# Densities of states near the Fermi level of crystals that contain chlorine

The numbers below are calculated, not measured. They give densities of states near the Fermi level for 10 crystals that contain chlorine, from LAK runs in VASP 6.6.1. Before these runs, the structures were relaxed with a different method, PBEsol. The mean atomic mass only depends on the formula. It isn't one of the calculated values.

```
crystal	DOS within 0.2 eV of the Fermi level (states/eV per atom)	mean atomic mass (u)
LuScPCl (R3m)	0.4	71.59
Cs2AgAuCl6 (Fm-3m)	0.2	78.34
NiCuCl4 (Cmmm)	0.6	44.01
LuYPCl (R3m)	0.3	82.58
LaLuPCl (R3m)	0.4	95.08
Cs2WCl6 (Fm-3m)	1.3	73.60
Ce2AsICl2 (P4mm)	1.7	92.16
Li3WCl6 (Fm-3m)	1.0	41.74
SrTaP2Cl (Ima2)	0.2	73.19
Rb2WCl6 (Fm-3m)	1.2	63.05
```

Group the crystals by whether they contain phosphorus. The 4 that do have a mean density of states near the Fermi level of 0.3 states/eV per atom. The others come to 1.0 states/eV per atom. Density of states near the Fermi level and mean atomic mass don't seem related here. Neither one tells you much about the other.